Crystals of space group I-4 that contain tellurium: Young's modulus and lattice parameter a

For 10 crystals of space group I-4 that contain tellurium I give here the Young's modulus and lattice parameter a. The values come from my own calculations with PET-OMAD-S, run in UPET 0.3.1.

| crystal | Young's modulus (GPa) | a (Å) |
|---|---|---|
| Zn4TeSe2S | 72 | 5.678 |
| GaCu2BTe4 | 77 | 5.819 |
| ZnAl2Te4 | 50 | 5.957 |
| AlAgSiTe4 | 48 | 6.021 |
| ZnIn2Te4 | 41 | 6.097 |
| AlTlHgTe4 | 35 | 6.097 |
| Al2CdTe4 | 44 | 6.132 |
| In2HgTe4 | 35 | 6.236 |
| GaInAg2Te4 | 44 | 6.362 |
| LiIn2AgTe4 | 37 | 6.423 |

Where one crystal has a larger lattice parameter a than another, its Young's modulus is usually lower. The Young's modulus of GaInAg2Te4 is higher than that of AlTlHgTe4 (44 GPa against 35 GPa), even though GaInAg2Te4 has the larger lattice parameter a (6.362 Å against 6.097 Å). Of the crystals listed, LiIn2AgTe4 has the largest lattice parameter a, 6.423 Å, and Zn4TeSe2S the smallest, 5.678 Å. Averaged over the 4 crystals that contain indium, the lattice parameter a comes to 6.280 Å, against 5.951 Å for the rest. Not all of these crystals need be possible to make, and calculations of this kind cannot settle the question. Some exist only on paper.